Here we collect the volume per atom, band gap and density of 10 crystals of space group P-3m1 that contain oxygen. The values come from calculations with WC, run in SIESTA 5.4.2. The column for mean atomic mass does not come from the calculations. It is taken from the formula.

```
crystal,volume per atom (Å³),band gap (eV),mean atomic mass (u),density (g/cm³)
TiSiO4,20.5,3.282,23.3,1.9
ScAlCu2O4,11.3,1.872,32.9,4.8
SnSiO4,22.6,1.291,35.1,2.6
ScGaCu2O4,11.8,1.014,38.2,5.4
ScInCu2O4,13.2,0.642,43.9,5.5
KBa2Nb3O9,13.4,0.000,49.1,6.1
Au2PtSnO4,14.9,0.000,96.5,10.7
KBa2Ta3O9,13.3,0.000,66.7,8.3
Au2SnPbO4,17.1,0.000,98.0,9.5
Sr3Nb2SnO9,13.3,0.000,47.4,5.9
```

- The lowest density belongs to TiSiO4 (1.9 g/cm³). The highest belongs to Au2PtSnO4 (10.7 g/cm³).
- The density tends to follow the mean atomic mass. When the mean atomic mass is higher, the density is mostly higher.
- An exception is SnSiO4. Its mean atomic mass of 35.1 u is higher than the 32.9 u of ScAlCu2O4. Its density of 2.6 g/cm³ is lower than the 4.8 g/cm³ of ScAlCu2O4.
- SnSiO4 is less dense than ScAlCu2O4, although its atoms are heavier. The reason is that they take up more room: 22.6 Å³ per atom against 11.3 Å³.
- The series ScAlCu2O4 4.8 g/cm³, ScGaCu2O4 5.4 g/cm³, ScInCu2O4 5.5 g/cm³ changes one element down a group. Its density goes up at each step.

These calculations do not show whether all of these crystals can be made. Some exist only on paper.